What follows is a table of work function and density of states near the Fermi level for 10 films with (100) faces, computed with PBE in CP2K. All calculations start from structures already relaxed with PBEsol.

| crystal | crystal structure | film | work function (eV) | DOS within 0.2 eV of the Fermi level (states/eV per atom) |
|---|---|---|---|---|
| TaGa3(100) | – | 10 Å, Ga at the surface | 4.402 | 0.4 |
| NiSi(100) | Pnma | 10.2 Å | 4.746 | 0.4 |
| GaPt2Sb(100) | Pmn2_1 | 3.8 Å | 4.292 | 0.6 |
| NbPSe(100) | Immm | 5.1 Å | 4.640 | 0.7 |
| ZrTiSi2(100) | Pmn2_1 | 3.7 Å | 4.112 | 0.7 |
| NbRuO4(100) | Cmmm | 6.5 Å | 5.188 | 0.8 |
| CrP(100) | – | 8 Å, P at the surface | 4.860 | 1.0 |
| ZrCo2Si2(100) | I4/mmm | 5.6 Å | 4.489 | 1.1 |
| TaMo(100) | Cmmm | 8.0 Å | 3.846 | 1.1 |
| Rh5Ru(100) | C2/m | 22.7 Å | 4.772 | 1.1 |

For TaMo(100) the work function is 3.846 eV, the smallest in the set, whereas NbRuO4(100) reaches 5.188 eV, the largest. Density of states near the Fermi level and work function show no clear relation here.